The table lists 7 films with (111) faces that contain gold. For each, it gives the surface energy and work function. All values were calculated with PBE in VASP 6.6.1.

```
crystal,crystal structure,film,surface energy (J/m²),work function (eV)
In2Au(111),antifluorite,11.6 Å,0.494,3.966
AuBi2(111),fluorite,4.1 Å,0.340,4.013
Ga2Au(111),antifluorite,10.7 Å,0.592,4.166
CdAu3(111),Cu3Au type,7.3 Å,0.603,4.795
Cu3Au(111),Cu3Au type,10.9 Å,1.147,4.851
Au(111),bcc,16.2 Å,0.857,5.006
AuPt3(111),Cu3Au type,11.6 Å,1.220,5.614
```

AuPt3(111) has the largest work function in the table, at 5.614 eV. In2Au(111) has the smallest, at 3.966 eV. A larger work function mostly goes with a higher surface energy. The link is not strict. An exception is AuBi2(111) compared with In2Au(111). Its work function is larger: 4.013 eV versus 3.966 eV. Its surface energy is lower: 0.340 J/m² versus 0.494 J/m². CdAu3(111) and Cu3Au(111) are close in work function, with 4.795 eV and 4.851 eV. They differ clearly in surface energy. The values are 0.603 J/m² and 1.147 J/m².